## Mean nearest-neighbour distance and work function calculated for films with (110) faces that contain sulfur

The mean nearest-neighbour distance and work function shown here were obtained from LDA calculations in CP2K for 6 films with (110) faces that contain sulfur.

```
crystal        crystal structure                    film  mean nearest-neighbour distance (Å)  work function (eV)
PbS(110)               rock salt                   6.3 Å                                2.827               4.407
Cd2SeS(110)               P4/mmm                   8.3 Å                                2.687               5.268
Sc3Pb2S5(110)                  –  9 Å, Pb at the surface                                2.579               3.405
La2Sc3S5(110)                  –  9 Å, La at the surface                                2.560               2.638
Sc3In2S5(110)                  –  9 Å, In at the surface                                2.558               3.930
ScS(110)                       –  9 Å, Sc at the surface                                2.492               3.294
```

Of all the crystals in the table, PbS(110) had the largest mean nearest-neighbour distance (2.827 Å), and ScS(110) had the smallest mean nearest-neighbour distance (2.492 Å). I found that a larger work function usually went together with a larger mean nearest-neighbour distance. This did not hold for Cd2SeS(110) and PbS(110). The work function of Cd2SeS(110) was larger, 5.268 eV against 4.407 eV, yet its mean nearest-neighbour distance was smaller, 2.687 Å against 2.827 Å.